Volume per atom, density and formation energy of crystals of space group I4mm

This entry collects volume per atom, density and formation energy of 11 crystals of space group I4mm. We calculated everything with PBEsol, using GPAW.

```
crystal	volume per atom (Å³)	density (g/cm³)	formation energy (eV/atom)
Sr4BiSb	37.1	5.08	-0.84
TaSbS5	33.0	3.33	-0.16
SrPCl	28.3	3.01	-0.89
Ba2Pd4Bi3As	25.5	9.13	-0.55
SrPdGe3	20.3	6.75	-0.61
InCu2Au2Sb	17.8	11.77	-0.10
NaIrSi3	16.7	5.95	-0.27
YCu2SiGe	15.9	6.63	-0.61
CoPtRuSi6	14.4	6.70	-0.47
FeCoPt	12.5	13.70	-0.05
NiCuRu	11.8	10.44	0.17
```

The volume per atom runs from 11.8 Å³ for NiCuRu up to 37.1 Å³ for Sr4BiSb. In most cases the crystal with the larger volume per atom has the lower density. Not every pair follows it. For Ba2Pd4Bi3As the volume per atom is 25.5 Å³ and for NaIrSi3 it is 16.7 Å³, but the density of Ba2Pd4Bi3As (9.13 g/cm³) is higher than that of NaIrSi3 (5.95 g/cm³). Why is Ba2Pd4Bi3As denser than NaIrSi3 when its volume per atom is larger? Its atoms weigh more on average, 140.22 u against 59.89 u, and density is simply mean atomic mass divided by volume per atom. InCu2Au2Sb and CoPtRuSi6 are another exception: InCu2Au2Sb has the larger volume per atom (17.8 Å³ against 14.4 Å³), yet its density is higher than that of CoPtRuSi6 (11.77 g/cm³ against 6.70 g/cm³). Although the atoms of InCu2Au2Sb take up more room than those of CoPtRuSi6, InCu2Au2Sb is the denser one. Its mean atomic mass is 126.27 u compared with 58.18 u, and that more than makes up for the larger volume. Splitting the table: the 3 crystals that contain antimony average 29.3 Å³ in volume per atom, the rest 18.2 Å³.